For 10 crystals of three elements, the formation energy, density and volume per atom were obtained from PET-MAD-S 1.6 calculations carried out in UPET 0.3.1, and the results are compiled below. The mean atomic mass column is determined by the formula of each crystal, not by the calculations.

| crystal | mean atomic mass (u) | formation energy (eV/atom) | density (g/cm³) | volume per atom (Å³) |
|---|---|---|---|---|
| In6SbN5 (Cm) | 73 | 0.06 | 6.776 | 18.0 |
| TiTaC2 (R-3m) | 63 | -0.94 | 9.862 | 10.6 |
| CaBe2Sb2 (P-3m1) | 60 | -0.41 | 4.524 | 22.1 |
| Si5GeSn2 (P3m1) | 56 | 0.16 | 3.964 | 23.6 |
| SrPd2As2 (I4/mmm) | 90 | -0.84 | 7.527 | 19.9 |
| ZrMoC (P31m) | 66 | -0.49 | 7.624 | 14.5 |
| AlBAs2 (Cm) | 47 | 0.06 | 4.021 | 19.4 |
| Al5InN6 (P2/m) | 28 | -1.12 | 5.123 | 9.0 |
| Hf5GeN8 (I-4) | 77 | -1.46 | 9.901 | 12.9 |
| SiGe2C (P3m1) | 46 | 0.42 | 4.773 | 16.1 |

As a general tendency, crystals whose density is higher have a lower formation energy. This tendency is not followed by ZrMoC and Al5InN6. Although the density of ZrMoC is higher (7.624 g/cm³ against 5.123 g/cm³), its formation energy of -0.49 eV/atom is higher than the -1.12 eV/atom of Al5InN6. The densities range from 3.964 g/cm³ for Si5GeSn2 to 9.901 g/cm³ for Hf5GeN8.